# How crystals that contain arsenic compare in effective electron mass and effective hole mass

Calculations with LDA in GPAW supply the effective electron mass and effective hole mass of 8 crystals that contain arsenic, which the following table sets side by side. We take the structures as relaxed with HSE06 and do not relax them again. The mean atomic mass is simple arithmetic on the formula, not an output of the calculations.

```
crystal           electron mass (mₑ)  hole mass (mₑ)  mean atomic mass (u)
Al2AsP (P2_1/m)                0.189             0.3                    40
Al3GaAs2P2 (P-1)               0.252             0.3                    45
Al5Ga3As4P4 (Cm)               0.221             0.3                    48
AlGa3As2P2 (P-1)               0.204             0.2                    56
AlGa2As2P (Imm2)               0.075             0.2                    58
Ga2AsP (P2_1/m)                0.181             0.1                    61
GaAlAs2 (P3m1)                 0.070             0.1                    62
MgGeAs2 (I-42d)                0.053             0.1                    62
```

Crystals with a larger effective electron mass mostly have a lower mean atomic mass. The trend does not hold for Al5Ga3As4P4 and Al2AsP. The effective electron mass of Al5Ga3As4P4 (0.221 mₑ) exceeds that of Al2AsP (0.189 mₑ), while the mean atomic mass of Al5Ga3As4P4 (48 u) is higher than the 40 u of Al2AsP. Al3GaAs2P2 has the largest effective electron mass in the table, 0.252 mₑ, while MgGeAs2 has the smallest, 0.053 mₑ.

These calculations do not show whether all of these crystals can actually be made, and some of them exist only on paper.